For this sheet I ran PET-OMat-S calculations in UPET on 14 crystals of space group Cmmm that contain nitrogen. The table gives the resulting minimum optical phonon frequency and Debye temperature.

```
crystal	min. optical phonon at Γ (cm⁻¹)	elastic Debye temperature (K)
HfTi2N	146.5	425
V8N5	137.4	673
ZrCr3N4	120.3	703
YSc2InN4	112.5	615
ZrHf3N4	110.5	487
Mn2Co2N	105.2	514
Mn2Fe2N	75.3	478
Y3TiN4	61.7	648
Hf4CN	39.5	360
ZrHf2VN4	-41.8	528
Zr3MoN4	-74.7	566
Hf3MoN4	-84.1	452
Hf2TiVN4	-125.8	550
Ti3MoN4	-187.6	703
```

In this table HfTi2N has the highest minimum optical phonon frequency, 146.5 cm⁻¹, and Ti3MoN4 the lowest, -187.6 cm⁻¹. In this table I find no clear relation between the minimum optical phonon frequency and the Debye temperature. I should point out how to read the minus sign in the phonon table. A negative frequency there marks an imaginary one, which tells us that this form of the structure is not stable.